This covers 14 films that contain bismuth. For each one the table gives mean nearest-neighbour distance, ionisation energy and electron affinity, calculated with PBEsol in VASP 6.6.1.

| crystal | crystal structure | film | mean nearest-neighbour distance (Å) | ionisation energy (eV) | electron affinity (eV) |
|---|---|---|---|---|---|
| Li2NbBiO6(11-20) | R-3 | 10.4 Å | 1.95 | 7.18 | 6.20 |
| Sc2BiSBrO3(101) | – | 7 Å, S at the surface | 2.12 | 6.52 | 3.62 |
| Al3GaBiAs3(11-20) | R3m | 4.1 Å | 2.44 | 5.26 | 3.71 |
| Al2BiAs(11-20) | P3m1 | 4.2 Å | 2.49 | 5.22 | 3.68 |
| Ga2InBiSb2(11-20) | P3m1 | 4.5 Å | 2.67 | 4.69 | 3.83 |
| BiSI(010) | Pnma | 8.3 Å | 2.69 | 6.03 | 4.12 |
| GaBi(110) | – | 9 Å, Bi at the surface | 2.73 | 4.05 | 3.98 |
| Tl2BiSbSe4(010) | C2/m | 4.2 Å | 2.74 | 4.86 | 3.32 |
| Bi2Se3(100) | Pnma | 5.8 Å | 2.75 | 5.47 | 4.52 |
| Bi3SbTe5Se(010) | Cm | 4.3 Å | 2.78 | 4.79 | 3.60 |
| In5BiSb4(100) | Imm2 | 9.3 Å | 2.82 | 4.47 | 3.87 |
| BiSbTe4(010) | C2/m | 9.2 Å | 2.87 | 4.14 | 4.04 |
| BiSb3(11-20) | R3m | 8.7 Å | 2.92 | 4.31 | 4.23 |
| LiLaBi2(100) | P4/nmm | 4.5 Å | 2.93 | 3.88 | 3.86 |

If you sort by ionisation energy, the mean nearest-neighbour distance mostly drops as you go. A higher ionisation energy tends to mean a smaller mean nearest-neighbour distance. The trend breaks for Bi2Se3(100) and Ga2InBiSb2(11-20). Their ionisation energies are 5.47 eV and 4.69 eV, their mean nearest-neighbour distances 2.75 Å and 2.67 Å. So Bi2Se3(100) has the higher ionisation energy but a larger mean nearest-neighbour distance. Bi3SbTe5Se(010) does not follow the tendency either, compared with GaBi(110). Its ionisation energy is higher, at 4.79 eV against 4.05 eV. Its mean nearest-neighbour distance is larger, though, at 2.78 Å against 2.73 Å. The highest ionisation energy in the table belongs to Li2NbBiO6(11-20) (7.18 eV). The lowest belongs to LiLaBi2(100) (3.88 eV). I split the table. The 6 crystals that contain antimony average 4.54 eV in ionisation energy. The remaining ones average 5.45 eV.